Below, 17 films that contain magnesium are listed together with their ionisation energy, band gap and electron affinity. All values were computed in GPAW with HSE06@PBE. The calculations were performed on structures relaxed beforehand with r2SCAN.

| crystal | crystal structure | film | ionisation energy (eV) | band gap (eV) | electron affinity (eV) |
|---|---|---|---|---|---|
| MgZn2Cd3O6(10-10) | P31m | 15.2 Å | 6.885 | 2.09 | 4.8 |
| MgHgSe2(11-20) | R3m | 10.7 Å | 6.209 | 1.91 | 4.3 |
| MgCdS2(11-20) | R-3m | 3.8 Å | 6.284 | 2.49 | 3.8 |
| MgS2(11-20) | R-3m | 3.9 Å | 6.330 | 2.78 | 3.6 |
| MgCd2S3(100) | Pmn2_1 | 4.1 Å | 6.915 | 3.50 | 3.4 |
| MgTe(10-10) | P6_422 | 10.3 Å | 6.018 | 2.67 | 3.4 |
| Ba2MgSO6(110) | Fm-3m | 11.0 Å | 6.221 | 3.00 | 3.2 |
| MgZnSeS(11-20) | R3m | 8.0 Å | 6.721 | 3.54 | 3.2 |
| MgBeHgS3(11-20) | P3m1 | 3.9 Å | 6.610 | 3.49 | 3.1 |
| MgPbS2(010) | Pmmn | 14.2 Å | 4.965 | 1.93 | 3.0 |
| Mg2SnS3(10-10) | P-3m1 | 13.1 Å | 4.638 | 1.66 | 3.0 |
| Mg3P2(111) | Pn-3m | 3.5 Å | 4.750 | 2.06 | 2.7 |
| Mg2Si(111) | antifluorite | 3.7 Å | 3.875 | 1.31 | 2.6 |
| MgF2(101) | rutile | 10.3 Å | 10.209 | 8.37 | 1.8 |
| Sr2MgWO6(100) | I4/m | 5.5 Å | 6.063 | 4.61 | 1.5 |
| MgO(001) | rock salt | 10.5 Å | 6.502 | 5.20 | 1.3 |
| MgSiO3(0001) | R-3 | 9.1 Å | 6.286 | 5.40 | 0.9 |

With 8.37 eV, MgF2(101) has the largest band gap of all entries, whereas the band gap of Mg2Si(111), 1.31 eV, is the smallest. Band gap and ionisation energy are positively correlated in this set: crystals whose band gap is larger mostly have a higher ionisation energy. Compared with MgZn2Cd3O6(10-10), Sr2MgWO6(100) combines a larger band gap (4.61 eV versus 2.09 eV) with a lower ionisation energy (6.063 eV versus 6.885 eV), contrary to the tendency stated above.